Crystals that contain aluminium: volume per atom and formation energy

For 7 crystals that contain aluminium, the volume per atom and formation energy were calculated with PBEsol, using SIESTA 5.4.2, and the results are collected in the following table. The mean atomic mass is not a result of the calculations. It follows directly from the chemical formula.

| crystal | mean atomic mass (u) | volume per atom (Å³) | formation energy (eV/atom) |
|---|---|---|---|
| AlSb2AsP2 (P3m1) | 67.9 | 28.1 | 0.078 |
| Ta2AlCu (Pmmm) | 113.1 | 15.5 | -0.059 |
| AlGaAu2O4 (R-3m) | 69.3 | 11.6 | -1.590 |
| LiHf2AlO6 (P4/mmm) | 48.7 | 12.8 | -2.591 |
| RbLaAl2Ge2 (Pmm2) | 70.6 | 25.6 | -0.298 |
| ScAl3Ga4P8 (Fmm2) | 40.8 | 21.2 | -0.498 |
| Sr2NbAlO6 (P4/mmm) | 39.1 | 12.0 | -3.189 |

On the whole, the crystals with the larger volume per atom are also those with the higher formation energy. LiHf2AlO6 and AlGaAu2O4 form an exception: with volume per atom values of 12.8 Å³ and 11.6 Å³, the formation energy of LiHf2AlO6 (-2.591 eV/atom) is lower than that of AlGaAu2O4 (-1.590 eV/atom).

A mean volume per atom of 12.1 Å³ is found for the 3 crystals that contain oxygen, compared with 22.6 Å³ for the rest. AlSb2AsP2 shows the largest volume per atom in the table (28.1 Å³), while the smallest belongs to AlGaAu2O4 (11.6 Å³).